## Table of outward shift of the neighbours and maximum shift of a host atom: point defects in crystals that contain aluminium

The table below lists the outward shift of the neighbours and maximum shift of a host atom of 13 point defects in crystals that contain aluminium, calculated at the SevenNet-0 level with SevenNet.

```
crystal,crystal structure,defect,mean outward shift of neighbours (Å),max. shift of a host atom (Å)
Al2GaAs3,Cc,"Al-on-Ga antisite, cell of 36 atoms",-0.015,0.02
AlInP2,P-4m2,"P-on-Al antisite, cell of 32 atoms",-0.059,0.06
AlCoCu,P3m1,"Co-on-Al antisite, cell of 27 atoms",-0.033,0.08
Al2AsP,R3m,"P-on-As antisite, +4.5% biaxial strain in the (0001) plane, cell of 28 atoms",-0.081,0.08
LiAl2Ni,Heusler,"Li vacancy, cell of 31 atoms",-0.121,0.12
Zn2Al3GaO8,Cm,"Zn vacancy (site 2 of 2), cell of 27 atoms",0.116,0.17
Al2CO,P-6m2,"C vacancy, cell of 31 atoms",0.141,0.19
AlFe3N4,R3m,"Al vacancy, cell of 31 atoms",0.095,0.23
MnAlO3,P-1,"O vacancy (site 3 of 3), cell of 29 atoms",0.146,0.34
LaAlO3,R-3c,"La-on-Al antisite, cell of 40 atoms",0.262,0.40
Al2In3P5,R3m,"Al vacancy (site 2 of 2), cell of 29 atoms",-0.241,0.54
Sc2AlGaO6,R3,"O vacancy (site 2 of 2), cell of 39 atoms",-0.045,0.63
ZnAl4CdO8,F-43m,"O vacancy (next to 3 Al and 1 Cd), cell of 27 atoms",-0.133,0.77
```

The La-on-Al antisite in LaAlO3 shows the largest outward shift of the neighbours in the table, at 0.262 Å, whilst the Al vacancy in Al2In3P5 shows the smallest, at -0.241 Å. No clear trend links maximum shift of a host atom with outward shift of the neighbours across these crystals. Averaged over the 3 crystals that contain phosphorus, the outward shift of the neighbours is -0.127 Å. For the others the mean is 0.041 Å.